**Crystals of space group R3m that contain arsenic: calculated density, formation energy and volume per atom**

The density, formation energy and volume per atom given below for 10 crystals of space group R3m that contain arsenic were obtained from r2SCAN+D3(BJ) calculations performed with the unnamed code. The mean atomic mass listed in the table is not a calculated quantity but follows directly from the chemical formula.

```
crystal	density (g/cm³)	mean atomic mass (u)	formation energy (eV/atom)	volume per atom (Å³)
Al2AsP	3.10	39.96	-0.658	21.41
K4CdAsP	2.45	53.53	-0.508	36.24
Al3Ga2As5	4.39	59.50	-0.539	22.52
Rb4CdAsP	3.26	80.03	-0.484	40.78
In2AsP	5.21	83.88	-0.359	26.72
Ga2In3As5	5.52	85.85	-0.368	25.81
GaAsTeSe2	5.99	86.04	-0.286	23.85
AlInBiAs	5.94	106.43	-0.196	29.77
Cs4CdAsP	3.88	107.14	-0.508	45.91
BiAsTe2S	6.78	114.23	-0.081	27.96
```

In most cases, a crystal whose density is higher also has a formation energy that is higher. A comparison of Al3Ga2As5 and Rb4CdAsP runs against this tendency. Al3Ga2As5 has the higher density of the two (4.39 g/cm³ against 3.26 g/cm³), while its formation energy (-0.539 eV/atom) is lower than that of Rb4CdAsP (-0.484 eV/atom). Across the table, the density is highest for BiAsTe2S (6.78 g/cm³) and lowest for K4CdAsP (2.45 g/cm³).